Crystals that contain aluminium: minimum optical phonon frequency, maximum zone-centre phonon frequency without LO shift and Fermi velocity

The data set covers 17 crystals that contain aluminium. For each crystal it gives minimum optical phonon frequency, maximum zone-centre phonon frequency without LO shift and Fermi velocity, calculated with PBEsol using the unnamed plane-wave code.

\begin{tabular}{lrrrr}
\hline
crystal & structure & min. optical phonon at Γ (cm⁻¹) & max. phonon at Γ, no LO shift (cm⁻¹) & mean Fermi velocity (×10⁵ m/s) \\
\hline
MnAl3 & Cu3Au type & 203.79 & 383.6 & 4.3 \\
MgAl & Fd-3m & 163.04 & 267.0 & 10.0 \\
LaAl2 & P6/mmm & 147.46 & 334.2 & 4.6 \\
AlCoNiIr & Pmmm & 144.93 & 341.6 & 2.5 \\
AlCu2Ag & F-43m & 136.78 & 263.2 & 12.4 \\
TiAlCoPt & P4mm & 131.85 & 397.6 & 2.8 \\
AlNiAgPt & F-43m & 129.43 & 246.4 & 5.9 \\
TaAlRhRu & P4mm & 127.96 & 340.0 & 4.4 \\
TiAlRhIr & P4mm & 125.37 & 365.2 & 3.1 \\
Al3Sn & I4/mmm & 102.51 & 245.5 & 13.0 \\
Al2CuAg & P4/mmm & 75.51 & 309.1 & 8.8 \\
Al2CuAg & P-6m2 & 73.08 & 291.2 & 8.5 \\
AlW & Cmmm & 35.74 & 356.1 & 7.2 \\
GaAlSb2 & C222 & 17.86 & 256.8 & 10.4 \\
Al3Sn & C2/m & 16.39 & 308.1 & 11.2 \\
NbAl & P-3m1 & -49.05 & 344.1 & 4.0 \\
AlW2 & Fmmm & -74.65 & 357.3 & 5.6 \\
\hline
\end{tabular}

Where the Fermi velocity is higher, the maximum zone-centre phonon frequency without LO shift is usually lower. Compare Al3Sn (C2/m) with AlNiAgPt. The Fermi velocity of Al3Sn (C2/m), 11.2 ×10⁵ m/s, is higher than the 5.9 ×10⁵ m/s of AlNiAgPt. The maximum zone-centre phonon frequency without LO shift of Al3Sn (C2/m), 308.1 cm⁻¹, is higher than the 246.4 cm⁻¹ of AlNiAgPt. This goes against the tendency. The Fermi velocity ranges from 2.5 ×10⁵ m/s for AlCoNiIr to 13.0 ×10⁵ m/s for Al3Sn (I4/mmm).

The table lists imaginary phonon frequencies as negative values. A structure with at least one such value is not stable in this form.